Table of maximum gap near the Fermi level and defect formation energy for point defects in crystals that contain yttrium

The table lists the maximum gap near the Fermi level and defect formation energy of 10 point defects in crystals that contain yttrium. All values were calculated with PBEsol in VASP.

| crystal | crystal structure | defect | max. gap near the Fermi level (eV) | defect formation energy (eV) |
|---|---|---|---|---|
| Y2Sc3N5 | R-3m | Y interstitial, cell of 31 atoms | 0.310 | 7.570 |
| LaLuY2O6 | P3m1 | O vacancy (next to 3 La, 6 O and 3 Y), cell of 29 atoms | 2.534 | 6.503 |
| YVO4 | I4_1/amd | V-on-Y antisite, cell of 36 atoms | 1.650 | 6.074 |
| YScAl4N6 | Cm | N vacancy (site 2 of 4), cell of 35 atoms | 1.828 | 4.726 |
| YNbO4 | P2/c | Y-on-Nb antisite, cell of 24 atoms | 3.508 | 3.751 |
| YSc2Ga2N5 | R-3m | N vacancy (next to 3 Ga and 3 Sc), cell of 29 atoms | 0.734 | 2.682 |
| YClO | P4/nmm | Li interstitial, cell of 25 atoms | 4.323 | 2.401 |
| YSc2In2N5 | R3m | Y-on-Sc antisite (site 2 of 2), cell of 30 atoms | 0.680 | 0.526 |
| YInN2 | R-3m | O interstitial, cell of 29 atoms | 1.673 | 0.104 |
| LiYS2 | R-3m | Y interstitial, cell of 29 atoms | 1.510 | −0.858 |

The maximum gap near the Fermi level and the defect formation energy show no clear relation in this table. The Li interstitial in YClO has the largest maximum gap near the Fermi level of the table, 4.323 eV. The Y interstitial in Y2Sc3N5 has the smallest, 0.310 eV.